## Point defects in crystals that contain phosphorus: change in volume per atom and distance to the site's neighbours

The table lists change in volume per atom and distance to the site's neighbours for 11 point defects in crystals that contain phosphorus. All values were calculated with PET-OMat-S+D3(BJ) in UPET.

```
crystal	crystal structure	defect	change in volume (%)	mean distance to neighbours (Å)
Al2PN	P3m1	C-doped, cell of 36 atoms	-0.10	1.9940
CdGeP2	I-42d	Si-doped, cell of 40 atoms	-0.64	2.2534
AlInP2	R3m	Zn-doped, cell of 52 atoms	-0.91	2.3489
Ga2SbP	P-4m2	Si-doped, cell of 32 atoms	0.24	2.4112
AlInSbP	P3m1	11.1% Si	0.48	2.5280
In2AsP	P3m1	8.33% Si	-0.20	2.5457
Ga3SbP2	P3m1	5.56% Cd	1.09	2.5553
Au2P3	C2/m	5.56% Te	3.14	2.5781
AlInAsP	P3m1	11.1% Se, +1% biaxial strain in the (0001) plane	0.32	2.6361
Li4Zn4As3P	P-43m	Te-doped, cell of 24 atoms	4.18	2.7163
Ga2In3P5	I-4m2	10% Te	4.07	2.7576
```

The change in volume per atom ranges from −0.91 % for Zn-doped AlInP2 to 4.18 % for Te-doped Li4Zn4As3P. Crystals with a larger distance to the site's neighbours tend to have a larger change in volume per atom. Exceptions exist. Take Zn-doped AlInP2: its distance to the site's neighbours, 2.3489 Å, is larger than that of C-doped Al2PN, 1.9940 Å. Yet its change in volume per atom, −0.91 %, is smaller than that of C-doped Al2PN, −0.10 %. The crystals that contain aluminium, 4 of them, have a mean change in volume per atom of −0.05 %. For those that do not, it is 1.70 %. In distance to the site's neighbours, Ga3SbP2 with 5.56% Cd and Au2P3 with 5.56% Te are close, at 2.5553 Å and 2.5781 Å. In change in volume per atom they are far apart, at 1.09 % and 3.14 %.